The table below lists the work function and density of states near the Fermi level of 14 films that contain carbon, all calculated with PBE in SIESTA. The crystal structures were relaxed beforehand with PBEsol, not with the method used for these values.

| crystal | crystal structure | film | work function (eV) | DOS within 0.2 eV of the Fermi level (states/eV per atom) |
|---|---|---|---|---|
| Ti2InC(11-20) | P6_3/mmc | 4.7 Å | 3.42 | 0.852 |
| ZrVC2(10-10) | R-3m | 3.6 Å | 3.06 | 0.382 |
| TaW2C3(11-20) | P-6m2 | 8.8 Å | 4.00 | 0.511 |
| TiC(110) | rock salt | 7.6 Å | 3.76 | 0.426 |
| Fe2C(001) | Pnnm | 7.0 Å | 4.16 | 0.837 |
| HfTaC2(110) | P4/mmm | 4.5 Å | 2.98 | 0.266 |
| Zr2CN(10-10) | R-3m | 4.7 Å | 3.63 | 0.566 |
| Ti2CO(10-10) | R-3m | 3.5 Å | 2.65 | 0.631 |
| Hf5TiC6(100) | C2/m | 4.8 Å | 3.09 | 0.448 |
| LuNi2B2C(100) | I4/mmm | 6.9 Å | 4.04 | 0.503 |
| TaSiC2(10-10) | P6_3mc | 13.9 Å | 4.59 | 0.246 |
| Ta3CN2(010) | Amm2 | 4.6 Å | 3.98 | 1.019 |
| NbC(001) | rock salt | 8.9 Å | 3.37 | 0.382 |
| Ti2CN(010) | C2/m | 4.5 Å | 3.37 | 0.401 |

The density of states near the Fermi level ranges from 0.246 states/eV per atom for TaSiC2(10-10) up to 1.019 states/eV per atom for Ta3CN2(010). For these crystals, knowing the work function doesn't tell you much about the density of states near the Fermi level. Compare TaW2C3(11-20) and Ta3CN2(010). Their work function is almost equal, 4.00 eV and 3.98 eV, while the density of states near the Fermi level is 0.511 states/eV per atom for TaW2C3(11-20) and 1.019 states/eV per atom for Ta3CN2(010).